# Calculated mean nearest-neighbour distance and minimum direct gap of sheets that contain gallium

This table holds 9 sheets that contain gallium. Each row gives the mean nearest-neighbour distance and minimum direct gap, calculated with r2SCAN in GPAW 26.7.0.

| crystal | mean nearest-neighbour distance (Å) | minimum direct gap (eV) |
|---|---|---|
| GaSbTe2Se | 2.808 | 1.16 |
| GaSbTeSe2 | 2.731 | 1.06 |
| Ga3In3Te2Se4 | 2.546 | 1.67 |
| Ga6Te3SeS2 | 2.454 | 1.98 |
| GaSBr | 2.453 | 1.89 |
| Ga4TeSe2S | 2.448 | 1.95 |
| Ga3Se2S | 2.413 | 2.64 |
| Ga2SeS | 2.405 | 2.78 |
| GaBCO | 1.767 | 1.80 |

At the top of the mean nearest-neighbour distance scale stands GaSbTe2Se, with 2.808 Å. At the bottom stands GaBCO, with 1.767 Å. Crystals with a larger mean nearest-neighbour distance mostly have a smaller minimum direct gap. An exception is Ga6Te3SeS2 against GaBCO: Ga6Te3SeS2 has the larger mean nearest-neighbour distance of the two (2.454 Å against 1.767 Å), yet its minimum direct gap of 1.98 eV is larger than that of GaBCO (1.80 eV). Compare Ga4TeSe2S with Ga3Se2S. The mean nearest-neighbour distance is almost equal (2.448 Å and 2.413 Å). The minimum direct gap is not (1.95 eV and 2.64 eV).